### Computed elastic constant C44, mean nearest-neighbour distance and bulk modulus for a set of crystals of space group P-3m1 that contain lead

Here the calculated elastic constant C44, mean nearest-neighbour distance and bulk modulus are shown for 13 crystals of space group P-3m1 that contain lead. The values come from SevenNet-l3i5 calculations carried out in SevenNet 0.13.0.

| crystal | C44 (GPa) | mean nearest-neighbour distance (Å) | bulk modulus (GPa) |
|---|---|---|---|
| CdPb2Te3 | 17.4 | 3.180 | 41 |
| Pb3Te2S | 32.8 | 3.158 | 41 |
| SnPb2TeSe2 | 34.6 | 3.107 | 43 |
| LaAl2Pb2 | 14.7 | 2.950 | 47 |
| GePb2S3 | 44.6 | 2.887 | 58 |
| Ba3Nb2PbO9 | 28.5 | 2.205 | 97 |
| Al2PbC2 | 16.8 | 2.225 | 107 |
| ZrTi2Pb3O9 | 64.3 | 2.109 | 112 |
| Ti2SnPb3O9 | 71.2 | 2.111 | 121 |
| Al2SnPbO6 | 78.3 | 1.958 | 127 |
| ZrAl2PbO6 | 78.1 | 1.946 | 143 |
| TiAl2PbO6 | 78.3 | 1.922 | 144 |
| HfAl2PbO6 | 78.6 | 1.942 | 147 |

Looking at the elastic constant C44 column, HfAl2PbO6 comes out on top with 78.6 GPa and LaAl2Pb2 at the bottom with 14.7 GPa. Across most of the table, the crystals with a higher elastic constant C44 are the ones with a smaller mean nearest-neighbour distance. One exception is Pb3Te2S compared with Al2PbC2: its elastic constant C44 is higher, 32.8 GPa against 16.8 GPa, but its mean nearest-neighbour distance of 3.158 Å is larger than the 2.225 Å of Al2PbC2. The 7 crystals that contain oxygen have a mean elastic constant C44 of 68.2 GPa, against 26.8 GPa for the rest. In the series TiAl2PbO6 78.3 GPa, ZrAl2PbO6 78.1 GPa, HfAl2PbO6 78.6 GPa, only one element changes, moving down a group of the periodic table, but the elastic constant C44 neither rises nor falls all the way.